## Calculated values: volume per atom, density and density of states near the Fermi level of crystals of space group P3m1

The table lists the calculated volume per atom, density and density of states near the Fermi level of 13 crystals of space group P3m1, obtained with r2SCAN+rVV10 in the unnamed code.

```
crystal	volume per atom (Å³)	density (g/cm³)	DOS within 0.2 eV of the Fermi level (states/eV per atom)
Ge2TeSe2S	23.26	5.51	0.4
Si2GeC3	11.62	3.92	0.1
Ti2VSe2S4	19.62	4.07	0.2
MoSnTe4	29.20	6.87	0.5
HfSi2C3	11.37	6.59	0.3
Hf2TeSe2S	25.81	7.23	0.2
RuMo3CN3	10.07	9.13	0.6
HfNbRu2N4	12.20	9.01	0.4
WMoN2	11.62	11.00	0.6
ZrSi3Ge2C2	15.06	4.75	0.3
V3RuCN3	8.98	7.12	0.6
AlBSeC	12.54	4.26	0.2
AlBCS	12.10	2.81	0.3
```

In the table, the highest density belongs to WMoN2 (11.00 g/cm³) and the lowest density to AlBCS (2.81 g/cm³). As a tendency, a higher density is found together with a higher density of states near the Fermi level. Against this tendency, Ge2TeSe2S has a higher density of states near the Fermi level than Hf2TeSe2S (0.4 states/eV per atom and 0.2 states/eV per atom) and still a lower density (5.51 g/cm³ and 7.23 g/cm³). The mean density is 9.06 g/cm³ for the 4 crystals that contain nitrogen and 5.11 g/cm³ for the others. Not all of these crystals are necessarily accessible in practice. Some exist only on paper, and the calculations do not settle this.